The table covers 13 crystals that contain germanium. Its columns give the estimated Vickers hardness and minimum direct gap. Every value comes from a calculation with PBEsol in the unnamed plane-wave code.

```
crystal           estimated Vickers hardness (GPa)  minimum direct gap (eV)
GeSn2N4 (P2_1/m)                               6.2                     0.53
Si5Ge6Sn (C2)                                  7.8                     0.49
SiGe4 (R-3m)                                   7.9                     0.28
SiGe (P2_1)                                    8.1                     0.79
Si3Ge5 (P-43m)                                 8.3                     0.43
SiGe (C2/m)                                    8.5                     0.77
SiGe (wurtzite)                                8.6                     0.40
Si5GeN8 (I-4)                                 20.7                     3.76
Ge2SnN4 (Imma)                                20.9                     0.72
SiGe4SnN8 (R3m)                               24.5                     1.51
Si4GeC5 (I-4m2)                               26.9                     1.47
Ge3C5 (P-43m)                                 27.6                     1.60
GeC7 (P-43m)                                  48.3                     2.38
```

In estimated Vickers hardness, GeC7 leads the table with 48.3 GPa. GeSn2N4 comes last with 6.2 GPa. Crystals with a larger minimum direct gap mostly have a higher estimated Vickers hardness as well. GeSn2N4 is an exception. Its minimum direct gap is larger than that of SiGe (wurtzite), 0.53 eV against 0.40 eV. Yet its estimated Vickers hardness is lower, 6.2 GPa against 8.6 GPa.